For 12 carbon interstitials, the density of states near the Fermi level and maximum shift of a host atom were calculated with PBEsol using the unnamed plane-wave code, and the results are given in the following table.

| crystal | crystal structure | defect | DOS within 0.4 eV of the Fermi level (states/eV per atom) | max. shift of a host atom (Å) |
|---|---|---|---|---|
| CoCu2Ag | Pmm2 | C interstitial, cell of 33 atoms | 0.761 | 0.380 |
| TaNb3V2C6 | C2/m | C interstitial, cell of 37 atoms | 0.413 | 0.522 |
| ZrVN2 | P-3m1 | C interstitial, −4.5% biaxial strain in the (0001) plane, cell of 37 atoms | 0.483 | 0.187 |
| TiO | P-62m | C interstitial, cell of 37 atoms | 0.165 | 2.210 |
| HfN | rock salt | C interstitial, cell of 33 atoms | 0.271 | 1.397 |
| Zr2SnC | P6_3/mmc | C interstitial, cell of 33 atoms | 0.364 | 0.649 |
| CoTe2 | Pnnm | C interstitial, cell of 25 atoms | 0.685 | 0.294 |
| Zr3C2 | R-3c | C interstitial, cell of 31 atoms | 0.504 | 0.120 |
| Ba3Au2 | R-3 | C interstitial, cell of 31 atoms | 0.793 | 0.324 |
| TiC | R-3m | C interstitial, +3% biaxial strain in the (111) plane, cell of 33 atoms | 0.199 | 0.430 |
| Ir | fcc | C interstitial, cell of 28 atoms | 0.898 | 0.108 |
| HfTaNbC3 | I4mm | C interstitial, cell of 31 atoms | 0.283 | 0.348 |

The maximum shift of a host atom and the density of states near the Fermi level generally moved in opposite directions: a larger maximum shift of a host atom mostly went with a lower density of states near the Fermi level. This tendency did not hold for the C interstitial in CoCu2Ag and the C interstitial in ZrVN2. Although the C interstitial in CoCu2Ag had the larger maximum shift of a host atom (0.380 Å against 0.187 Å), its density of states near the Fermi level of 0.761 states/eV per atom was higher than the 0.483 states/eV per atom of the C interstitial in ZrVN2. The C interstitial in Ba3Au2 and the C interstitial in Zr3C2 formed another exception. Even though the C interstitial in Ba3Au2 showed a larger maximum shift of a host atom than the C interstitial in Zr3C2 (0.324 Å and 0.120 Å), the density of states near the Fermi level calculated for the C interstitial in Ba3Au2, 0.793 states/eV per atom, was higher than the 0.504 states/eV per atom calculated for the C interstitial in Zr3C2. The density of states near the Fermi level ranged from 0.165 states/eV per atom for the C interstitial in TiO to 0.898 states/eV per atom for the C interstitial in Ir. A mean density of states near the Fermi level of 0.353 states/eV per atom was found for the 5 crystals that contain carbon, against 0.579 states/eV per atom for the rest.